We report the distance to the site's neighbours, change in volume per atom and maximum gap near the Fermi level of 20 point defects in crystals that contain germanium. Every value results from a calculation with r2SCAN+rVV10 in VASP.

```
crystal     crystal structure                      defect  mean distance to neighbours (Å)  change in volume (%)  max. gap near the Fermi level (eV)
GeBi4Se7                P-3m1  Zn-doped, cell of 36 atoms                             3.06                -2.091                                0.61
Ge4TeSe2S                  Pm   I-doped, cell of 32 atoms                             3.03                -0.491                                0.43
GeBiSbSe4                 R3m  Pb-doped, cell of 28 atoms                             2.99                -0.768                                0.38
GeBi2Te4                  R3m                      25% As                             2.99                -8.989                                0.45
GeSb2Te4                  R3m  Mg-doped, cell of 28 atoms                             2.97                -2.063                                0.33
GeBiSbS4                  R3m  Pb-doped, cell of 28 atoms                             2.90                -0.029                                0.51
Ge2SeS                 Pmn2_1                      25% Cl                             2.81                -0.256                                0.50
Sc2Ge2Te5               P-3m1   S-doped, cell of 36 atoms                             2.80                -1.483                                0.84
Ge4SnTe4S                 R3m  Sb-doped, cell of 30 atoms                             2.77                -1.766                                0.44
CdCu2GeS4              Pmn2_1                    6.25% Br                             2.65                 2.341                                0.56
Ge2Sn2Se3S                 Pm                    8.33% As                             2.64                -1.566                                0.41
GeSb2Te3S                 R3m  Au-doped, cell of 28 atoms                             2.63                -0.109                                0.38
Ge                    diamond  Sn-doped, cell of 32 atoms                             2.59                 1.491                                0.32
Ge4TeSeS2                  Pm                    12.5% Ga                             2.58                -2.210                                0.21
GeS                      Pnma                    6.25% Si                             2.52                -0.701                                0.41
Ge4Se3S                    Pm                    6.25% Ga                             2.47                -0.854                                0.50
GeSe                     Pnma                    12.5% Pt                             2.43                -2.859                                0.53
Si5Ge3                   Cmm2                      10% Ga                             2.39                 0.867                                0.33
PdGeS3                   C2/m                      25% Pt                             2.33                 0.142                                1.30
Ge3F8                  P2_1/c                     8.33% P                             1.62                 1.428                                2.63
```

The maximum gap near the Fermi level ranges from 0.21 eV for Ge4TeSeS2 with 12.5% Ga to 2.63 eV for Ge3F8 with 8.33% P. No systematic connection between maximum gap near the Fermi level and change in volume per atom appears in these data.